# The band gaps of crystals of space group I-4m2 that contain phosphorus from calculation

I ran LDA (VWN) calculations in FLEUR for 10 crystals of space group I-4m2 that contain phosphorus, and the table gives their band gaps. The crystal structures used here had been relaxed beforehand with PBEsol. The mean atomic mass is fixed by the formula of each crystal, so it is not an output of the calculations.

```
crystal    mean atomic mass (u)  band gap (eV)
Al2InP3                    43.6           1.45
Ga3SbP2                    65.5           0.36
AlIn2AsP2                  65.6           0.73
Ga4InP5                    54.9           1.21
B3SbP2                     36.0           0.44
In3As2P                    87.5           0.00
Al2GaP3                    36.1           1.45
Al2InAsP2                  50.9           1.42
In3SbP2                    88.0           0.00
Ga2InP3                    57.9           1.02
```

The mean atomic mass and the band gap tend to move in opposite directions in this set. An exception to this is Ga4InP5. Its mean atomic mass (54.9 u) is higher than that of B3SbP2 (36.0 u), yet its band gap (1.21 eV) is larger than the 0.44 eV of B3SbP2.

B3SbP2 and Al2GaP3 have nearly the same mean atomic mass (36.0 u and 36.1 u) but clearly different values of the band gap (0.44 eV and 1.45 eV). I split the table into the 3 crystals that contain antimony and the others. The mean band gap is 0.27 eV in the first group and 1.04 eV in the second.